**Calculated distance to the site's neighbours and density of states near the Fermi level of point defects in crystals that contain oxygen**

For each of 11 point defects in crystals that contain oxygen, the file records the distance to the site's neighbours and density of states near the Fermi level as calculated with PBEsol using Quantum ESPRESSO.

```json
[
  {"crystal": "TiO", "crystal structure": "NiAs type", "defect": "Pb-doped, cell of 36 atoms", "mean distance to neighbours (Å)": 2.468, "DOS within 0.4 eV of the Fermi level (states/eV per atom)": 0.46},
  {"crystal": "RuO2", "crystal structure": "rutile", "defect": "12.5% Bi", "mean distance to neighbours (Å)": 2.172, "DOS within 0.4 eV of the Fermi level (states/eV per atom)": 0.63},
  {"crystal": "KLaTa2O6", "crystal structure": "Fm-3m", "defect": "16.7% F", "mean distance to neighbours (Å)": 2.160, "DOS within 0.4 eV of the Fermi level (states/eV per atom)": 0.33},
  {"crystal": "LiVO2", "crystal structure": "P4/mmm", "defect": "Pd-doped, cell of 32 atoms", "mean distance to neighbours (Å)": 2.155, "DOS within 0.4 eV of the Fermi level (states/eV per atom)": 0.57},
  {"crystal": "InAuO2", "crystal structure": "R-3m", "defect": "7.14% N", "mean distance to neighbours (Å)": 2.092, "DOS within 0.4 eV of the Fermi level (states/eV per atom)": 0.26},
  {"crystal": "IrO2", "crystal structure": "P4_2/mnm", "defect": "Sb-doped, cell of 24 atoms", "mean distance to neighbours (Å)": 2.010, "DOS within 0.4 eV of the Fermi level (states/eV per atom)": 0.42},
  {"crystal": "CdCuO2", "crystal structure": "P3m1", "defect": "25% Fe", "mean distance to neighbours (Å)": 1.980, "DOS within 0.4 eV of the Fermi level (states/eV per atom)": 0.55},
  {"crystal": "Ti3NbO8", "crystal structure": "Cmmm", "defect": "6.25% N", "mean distance to neighbours (Å)": 1.925, "DOS within 0.4 eV of the Fermi level (states/eV per atom)": 0.40},
  {"crystal": "Ba2LaCu3O7", "crystal structure": "Pmmm", "defect": "7.14% N", "mean distance to neighbours (Å)": 1.889, "DOS within 0.4 eV of the Fermi level (states/eV per atom)": 0.38},
  {"crystal": "CuO", "crystal structure": "zinc blende", "defect": "25% N", "mean distance to neighbours (Å)": 1.822, "DOS within 0.4 eV of the Fermi level (states/eV per atom)": 0.76},
  {"crystal": "FeCO3", "crystal structure": "R-3c", "defect": "25% B", "mean distance to neighbours (Å)": 1.375, "DOS within 0.4 eV of the Fermi level (states/eV per atom)": 0.62}
]
```

The density of states near the Fermi level of a crystal here gives little indication of its distance to the site's neighbours. The values of density of states near the Fermi level span from 0.26 states/eV per atom (InAuO2 with 7.14% N) up to 0.76 states/eV per atom (CuO with 25% N).